# Calculated mean nearest-neighbour distance, density and maximum atomic spin moment for crystals of space group C2/m

This table lists mean nearest-neighbour distance, density and maximum atomic spin moment for 9 crystals of space group C2/m, all calculated with WC in SIESTA.

| crystal | mean nearest-neighbour distance (Å) | density (g/cm³) | max. spin moment of an atom (μB) |
|---|---|---|---|
| Ca2Mn3O8 | 1.937 | 4.19 | 2.7 |
| Mn3Hg2O8 | 1.934 | 7.75 | 2.7 |
| Co3Bi2S2 | 2.313 | 8.94 | 0.4 |
| Mn3Zn2O8 | 1.889 | 5.36 | 2.7 |
| Nb3VO8 | 2.004 | 5.59 | 1.8 |
| Mn3Cd2O8 | 1.929 | 5.95 | 2.7 |
| Hf3VO8 | 1.991 | 8.43 | 1.0 |
| Mg2Mn3O8 | 1.903 | 4.32 | 2.7 |
| MnCuO2 | 1.859 | 5.53 | 3.7 |

- Crystals with a larger maximum atomic spin moment mostly have a smaller mean nearest-neighbour distance.
- Nb3VO8 and Hf3VO8 don't follow the trend. The maximum atomic spin moment of Nb3VO8 is 1.8 μB, that of Hf3VO8 1.0 μB, yet Nb3VO8 has the larger mean nearest-neighbour distance: 2.004 Å against 1.991 Å.
- Co3Bi2S2 has the largest mean nearest-neighbour distance here, 2.313 Å. At the other end is MnCuO2, with 1.859 Å.
- Look at Mn3Zn2O8 1.889 Å, Mn3Cd2O8 1.929 Å, Mn3Hg2O8 1.934 Å. Only one element changes, going down the group, and mean nearest-neighbour distance goes up steadily.